## Computed band gap and electron affinity for films with (100) faces

Here we look at 10 films with (100) faces. For each one, the band gap and electron affinity were computed with WC, using SIESTA, and the results are collected in the table. The geometry of each crystal comes from an earlier relaxation with PBE, a separate method.

```json
[
  {"crystal": "LaClO(100)", "crystal structure": "P4/nmm", "film": "4.1 Å", "band gap (eV)": 4.690, "electron affinity (eV)": 2.3},
  {"crystal": "LaAlO3(100)", "crystal structure": "I4/mcm", "film": "8.1 Å", "band gap (eV)": 3.751, "electron affinity (eV)": 2.3},
  {"crystal": "SiGeO4(100)", "crystal structure": "Cmmm", "film": "15.3 Å", "band gap (eV)": 2.327, "electron affinity (eV)": 5.6},
  {"crystal": "Ga5Sb4As(100)", "crystal structure": "Imm2", "film": "8.7 Å", "band gap (eV)": 0.678, "electron affinity (eV)": 3.9},
  {"crystal": "Al2O3(100)", "crystal structure": "C2/m", "film": "11.6 Å", "band gap (eV)": 4.233, "electron affinity (eV)": 2.8},
  {"crystal": "In5As2P3(100)", "crystal structure": "I-4m2", "film": "4.3 Å", "band gap (eV)": 1.638, "electron affinity (eV)": 3.5},
  {"crystal": "Ga4InAs5(100)", "crystal structure": "Imm2", "film": "8.3 Å", "band gap (eV)": 1.134, "electron affinity (eV)": 3.8},
  {"crystal": "HfO2(100)", "crystal structure": "P4_2/nmc", "film": "5.4 Å", "band gap (eV)": 2.619, "electron affinity (eV)": 2.0},
  {"crystal": "GaIn2As2N(100)", "crystal structure": "Imm2", "film": "7.8 Å", "band gap (eV)": 0.764, "electron affinity (eV)": 4.1},
  {"crystal": "VMnO4(100)", "crystal structure": "Pmn2_1", "film": "5.7 Å", "band gap (eV)": 0.423, "electron affinity (eV)": 5.3}
]
```

As a rough rule, crystals with a larger electron affinity tend to have a smaller band gap. SiGeO4(100) and Ga5Sb4As(100) run against this tendency. SiGeO4(100) has the larger electron affinity of the two (5.6 eV and 3.9 eV), while its band gap is larger (2.327 eV and 0.678 eV). Averaged over the 6 crystals that contain oxygen, the band gap is 3.007 eV, compared with 1.053 eV for the remaining crystals.